This entry recorded the transverse speed of sound and elastic constant C33 of 8 crystals of two elements. All values were calculated at the PET-OMat-S level with UPET 0.3.1.

```
crystal	structure	transverse speed of sound (km/s)	C33 (GPa)
ZnSe	wurtzite	2.297	108.90
CoCu	P-3m1	2.728	292.13
ScTe	NiAs type	2.391	100.47
PtSn	NiAs type	1.763	255.74
Ag3Rh	P-6m2	1.921	188.73
Co4W	I4/m	3.016	292.34
HgTe	wurtzite	1.341	59.47
NbSi2	I4/mmm	4.272	339.34
```

Crystals with a higher transverse speed of sound tended to have a higher elastic constant C33 as well. Compared with PtSn, ScTe had a higher transverse speed of sound, 2.391 km/s against 1.763 km/s, but a lower elastic constant C33, 100.47 GPa against 255.74 GPa, contrary to the tendency. The highest elastic constant C33 was calculated for NbSi2, at 339.34 GPa, and the lowest elastic constant C33 for HgTe, at 59.47 GPa.